## Calculated values: ionisation energy and band gap of films with (001) faces

The table below lists the ionisation energy and band gap of 11 films with (001) faces, calculated with RPBE in SIESTA. The crystal structures were relaxed beforehand with PBE.

| crystal | crystal structure | film | ionisation energy (eV) | band gap (eV) |
|---|---|---|---|---|
| Sc2AlN3(001) | I4/mmm | 13.1 Å | 2.7 | 0.200 |
| Ag2Te(001) | P2_1/c | 7.7 Å | 4.3 | 0.643 |
| Ag2CO3(001) | P2_1/m | 10.0 Å | 5.8 | 1.184 |
| CaSe(001) | rock salt | 17.9 Å | 4.6 | 2.415 |
| MgTi2O5(001) | Cmcm | 5.1 Å | 5.6 | 2.704 |
| MoPbO4(001) | I4_1/a | 12.3 Å | 7.0 | 2.788 |
| ScTaO4(001) | P2/c | 5.1 Å | 6.5 | 2.979 |
| SrZrO3(001) | Pnma | 8.7 Å | 5.3 | 3.502 |
| ScAlO3(001) | C2/m | 6.4 Å | 6.0 | 3.889 |
| HfO2(001) | P2_1/c | 5.2 Å | 6.8 | 4.363 |
| HfSiO4(001) | I4_1/a | 7.9 Å | 7.2 | 4.562 |

A higher ionisation energy tends to go with a larger band gap, although the relation is not strict. Compared with ScAlO3(001), MoPbO4(001) has a higher ionisation energy (7.0 eV versus 6.0 eV) but a smaller band gap (2.788 eV versus 3.889 eV), contrary to the general pattern. A mean ionisation energy of 6.3 eV is found for the 8 crystals that contain oxygen, against 3.9 eV for all others in the table. The highest ionisation energy belongs to HfSiO4(001) (7.2 eV), the lowest to Sc2AlN3(001) (2.7 eV).